**Calculated formation energy and effective hole mass of crystals that contain magnesium**

For 15 crystals that contain magnesium, the formation energy and effective hole mass listed here were calculated with PBEsol, using Quantum ESPRESSO.

```
crystal      structure  formation energy (eV/atom)  hole mass (mₑ)
MgZrB2O6           R-3                     -2.8803            2.20
MgZrAl2O6       P4/mmm                     -2.7615            0.87
Mg3Zn2O5        I4/mmm                     -2.2177            0.84
MgZnO2           P-4m2                     -2.0621            0.81
Mg7Se3S4           R3m                     -1.3259            0.75
MgS             P6_3mc                     -1.4235            0.74
Mg3ZnSe4          R-3m                     -1.0342            0.55
Mg3Be2Se4S       I-4m2                     -1.0181            0.55
Mg3Cd3SeS5        P3m1                     -0.9916            0.52
Mg6AsP3           R-3m                     -0.4635            0.50
MgZn4CdO6           P3                     -1.5899            0.50
Mg3AsP            Cmme                     -0.4550            0.47
Mg2GaAgSe4       I-42m                     -0.8052            0.41
Mg2Cd2HgS5         R3m                     -0.8505            0.33
Mg3Zn2CdTe6       P31m                     -0.5884            0.28
```

As a rule, the effective hole mass tends to be smaller where the formation energy is higher. An exception appears with Mg3ZnSe4 and MgZn4CdO6. Although Mg3ZnSe4 has the higher formation energy (-1.0342 eV/atom against -1.5899 eV/atom), its effective hole mass of 0.55 mₑ is larger than the 0.50 mₑ of MgZn4CdO6. A further exception is found for Mg6AsP3 and Mg2Cd2HgS5. Mg6AsP3 has the higher formation energy (-0.4635 eV/atom against -0.8505 eV/atom), yet its effective hole mass of 0.50 mₑ is larger than the 0.33 mₑ of Mg2Cd2HgS5. Of the crystals listed, Mg3AsP has the highest formation energy, -0.4550 eV/atom, and MgZrB2O6 the lowest, -2.8803 eV/atom.